Minimum direct gaps of crystals that contain rubidium

The table below lists the minimum direct gaps of 8 crystals that contain rubidium, calculated with PBE in SIESTA. The atomic positions and cell shapes had already been relaxed with PBEsol, not with the method used for these calculations. The mean atomic mass column needs no calculation, since it is fixed by the formula of each crystal.

| crystal | structure | mean atomic mass (u) | minimum direct gap (eV) |
|---|---|---|---|
| RbScH8N4 | P4/n | 14 | 3.20 |
| RbLuS2 | R-3m | 81 | 2.97 |
| RbLaSi2O6 | P4/mmm | 38 | 2.66 |
| RbK3Na4Te4 | P-43m | 67 | 2.14 |
| Rb2TeI3Cl3 | R3m | 87 | 2.00 |
| Rb2SeI3Cl3 | R3m | 82 | 1.46 |
| Rb2SI3Cl3 | R3m | 77 | 1.26 |
| Rb4PdPt | R-3m | 107 | 0.93 |

The minimum direct gap ranges from 0.93 eV for Rb4PdPt to 3.20 eV for RbScH8N4. Sorting the table by mean atomic mass shows the minimum direct gap mostly decreasing as the mean atomic mass increases. The trend has exceptions. RbLuS2 has a higher mean atomic mass than RbK3Na4Te4 (81 u against 67 u), yet its minimum direct gap, 2.97 eV, is larger than that of RbK3Na4Te4, 2.14 eV. Down the group, the minimum direct gap rises at each step: Rb2SI3Cl3 1.26 eV, Rb2SeI3Cl3 1.46 eV, Rb2TeI3Cl3 2.00 eV. RbLuS2 and Rb2SeI3Cl3 have nearly the same mean atomic mass (81 u and 82 u), but their minimum direct gap differs clearly: 2.97 eV against 1.46 eV. If we split the table into crystals that contain chlorine and those that do not, the 3 in the first group have a mean minimum direct gap of 1.57 eV and the rest a mean of 2.38 eV.